**Table of layer spacing and band gap for sheets that contain bismuth**

The table below holds the layer spacing and band gap of 14 sheets that contain bismuth. All values were calculated with r2SCAN+D3(BJ) in GPAW.

```json
[
  {"crystal": "BiClO", "form": "2 layers", "layer spacing (Å)": 7.4908, "band gap (eV)": 3.06},
  {"crystal": "Bi2S3", "form": "turned 180°, S over Bi", "layer spacing (Å)": 9.4125, "band gap (eV)": 1.12},
  {"crystal": "Bi2TeSe2", "form": "parallel, Se over Te", "layer spacing (Å)": 9.9677, "band gap (eV)": 1.09},
  {"crystal": "Bi2Te2S", "form": "turned 180°, Te over Te", "layer spacing (Å)": 11.0656, "band gap (eV)": 1.06},
  {"crystal": "BiSbTeSe2", "form": "2 layers", "layer spacing (Å)": 9.9056, "band gap (eV)": 0.92},
  {"crystal": "Bi2Te3", "form": "2 layers", "layer spacing (Å)": 10.4945, "band gap (eV)": 0.88},
  {"crystal": "SrBiS2F", "form": "2 layers", "layer spacing (Å)": 14.0016, "band gap (eV)": 0.88},
  {"crystal": "Bi2Se3", "form": "2 layers", "layer spacing (Å)": 9.8111, "band gap (eV)": 0.84},
  {"crystal": "Bi2Te2Se", "form": "turned 180°, Te over Se", "layer spacing (Å)": 11.2526, "band gap (eV)": 0.80},
  {"crystal": "Tl2Pt4Bi3I3", "form": "2 layers", "layer spacing (Å)": 6.1200, "band gap (eV)": 0.80},
  {"crystal": "BiTeI", "form": "4 layers", "layer spacing (Å)": 7.0764, "band gap (eV)": 0.54},
  {"crystal": "BiSbSe3", "form": "3 layers", "layer spacing (Å)": 9.7308, "band gap (eV)": 0.53},
  {"crystal": "BiTeCl", "form": "3 layers", "layer spacing (Å)": 6.3463, "band gap (eV)": 0.39},
  {"crystal": "GeSnBi4Se8", "form": "2 layers", "layer spacing (Å)": 13.5347, "band gap (eV)": 0.00}
]
```

The layer spacing ranges from 6.1200 Å for Tl2Pt4Bi3I3 to 14.0016 Å for SrBiS2F. In this table, the layer spacing and the band gap show no clear connection. A mean layer spacing of 11.4932 Å holds for the 3 crystals that contain sulfur, and one of 9.2482 Å for the others.